Listed below are the surface energy and mean nearest-neighbour distance of 9 films with (010) faces that contain iridium. All values were calculated with PET-OMAD-S in UPET.

```
crystal        crystal structure    film  surface energy (J/m²)  mean nearest-neighbour distance (Å)
PtIr3(010)                  Pmmn   5.8 Å                    2.7                                2.644
Pd2RhIr(010)                C2/m   6.8 Å                    2.3                                2.596
RhIr3(010)                  C2/m   6.8 Å                    3.1                                2.584
NbIrSi(010)                 Pnma   7.6 Å                    2.9                                2.443
TiIrSi2(010)              Pmc2_1   4.7 Å                    1.5                                2.412
PtIrSiGe(010)             Pmc2_1  12.2 Å                    2.1                                2.402
PtIrSi2(010)              Pmc2_1  18.1 Å                    2.4                                2.379
IrWO4(010)                  Cmmm  13.4 Å                    0.9                                1.955
TiIrO4(010)                 Cmmm  13.0 Å                    0.9                                1.934
```

Where the surface energy is higher, the mean nearest-neighbour distance is mostly larger as well. RhIr3(010) runs against this tendency: its surface energy is higher than that of PtIr3(010) (3.1 J/m² vs. 2.7 J/m²), but its mean nearest-neighbour distance is smaller (2.584 Å vs. 2.644 Å).